What follows is a table of 16 films that contain arsenic. The electron affinity, minimum direct gap and mean nearest-neighbour distance given for each were calculated in VASP with PBE.

| crystal | crystal structure | film | electron affinity (eV) | minimum direct gap (eV) | mean nearest-neighbour distance (Å) |
|---|---|---|---|---|---|
| Al2GaSb2As(11-20) | P3m1 | 6.4 Å | 4.756 | 0.32 | 2.5779 |
| CdSiAs2(110) | I-42d | 6.3 Å | 4.615 | 0.47 | 2.4238 |
| In5AsP4(11-20) | R3m | 6.4 Å | 4.451 | 0.92 | 2.5707 |
| GaIn2As3(11-20) | P3m1 | 6.4 Å | 4.441 | 0.85 | 2.5735 |
| In2AsP(110) | I-42d | 6.4 Å | 4.423 | 0.91 | 2.5899 |
| In5As3P2(11-20) | R3m | 6.5 Å | 4.403 | 0.89 | 2.6060 |
| In2SbAs(100) | Pmn2_1 | 6.8 Å | 4.310 | 0.45 | 2.7236 |
| Al5As2P3(100) | – | 8 Å, As at the surface | 4.243 | 1.38 | 2.3715 |
| Al2Ga3As4P(11-20) | R3m | 8.1 Å | 4.048 | 1.46 | 2.4325 |
| Al3GaSb3As(11-20) | R3m | 8.6 Å | 4.043 | 1.20 | 2.6004 |
| Al2Ga4Sb4AsP(010) | – | 9 Å, P at the surface | 4.027 | 0.66 | 2.5540 |
| ZnAs(010) | Pbca | 11.0 Å | 3.983 | 1.02 | 2.4772 |
| Al8SbAs4P2N(11-20) | – | 8 Å, N at the surface | 3.936 | 1.30 | 2.3035 |
| In3SbAsN(11-20) | P3m1 | 4.2 Å | 3.867 | 1.30 | 2.4084 |
| Al2Ga3As3P2(100) | Imm2 | 4.0 Å | 3.643 | 1.88 | 2.3526 |
| K2Sn2SbAs(11-20) | P3m1 | 6.5 Å | 2.798 | 0.55 | 2.9456 |

The mean nearest-neighbour distance spans a range from 2.3035 Å for Al8SbAs4P2N(11-20) up to 2.9456 Å for K2Sn2SbAs(11-20). On the whole, the mean nearest-neighbour distance is smaller where the minimum direct gap is larger. This is a tendency, not a strict law. Al3GaSb3As(11-20) is an exception: its minimum direct gap is larger than that of CdSiAs2(110) (1.20 eV against 0.47 eV), yet its mean nearest-neighbour distance is larger, 2.6004 Å against 2.4238 Å.